Maximum atomic spin moments in crystals that contain boron

Calculations with LDA in VASP 6.6.1 give the maximum atomic spin moments shown here. The set holds 7 crystals that contain boron. Before these calculations, the crystal structures had been relaxed with another method, PBEsol. Mean atomic mass needs no calculation. The formula alone gives it.

```
crystal        structure  max. spin moment of an atom (μB)  mean atomic mass (u)
CeB6               Pm-3m                              0.47                 29.28
MnB2              P6/mmm                              1.97                 25.52
MnCrFe8Si2B4        I4/m                              1.59                 40.82
Co5B2               C2/c                              1.07                 45.18
Mg4CoNiIr10B4       P4/m                              1.60                109.01
Fe2B              I4/mcm                              1.43                 40.83
Mn5B2               C2/c                              0.54                 42.33
```

Maximum atomic spin moment and mean atomic mass do not follow each other in any clear way in this set. A similar maximum atomic spin moment does not mean a similar mean atomic mass. MnCrFe8Si2B4 and Mg4CoNiIr10B4 show this: 1.59 μB and 1.60 μB, but 40.82 u and 109.01 u. Maximum atomic spin moment spans from 0.47 μB for CeB6 to 1.97 μB for MnB2. So MnB2 has the largest maximum atomic spin moment and CeB6 the smallest maximum atomic spin moment.